## Transverse speed of sound and maximum zone-centre phonon frequency without LO shift calculated for crystals of space group P3m1 that contain sulfur

This table records the calculated transverse speed of sound and maximum zone-centre phonon frequency without LO shift for 16 crystals of space group P3m1 that contain sulfur. All calculations were done with MACE-MPA-0 in MACE.

```
crystal,transverse speed of sound (km/s),"max. phonon at Γ, no LO shift (cm⁻¹)"
ZnBe3Se2S2,3.39,574.8
Mg6TeS5,2.53,366.7
Mg4TeS3,2.44,363.4
Mg6TeSe3S2,2.37,358.8
MgZn2HgS4,2.20,357.5
MgCuSeS,1.70,343.7
GaAuS2,1.34,330.7
Zn5CdSeS5,2.50,313.4
ZnCu3S4,2.30,307.7
Zn2Cd2SeS3,2.09,305.6
ZnHgS2,1.89,300.9
Mg2Cd4Se3S3,1.90,299.3
Zn4Te2SeS,2.01,276.2
Cd2Hg2SeS3,1.50,264.0
Hg4Te2SeS,1.37,219.5
Pb6Te2Se3S,1.66,212.2
```

On the whole, the transverse speed of sound was higher where the maximum zone-centre phonon frequency without LO shift was higher, although the tendency was not strict. Comparing GaAuS2 with Zn4Te2SeS went against the tendency: the maximum zone-centre phonon frequency without LO shift of GaAuS2 was higher (330.7 cm⁻¹ against 276.2 cm⁻¹), yet its transverse speed of sound was lower (1.34 km/s against 2.01 km/s).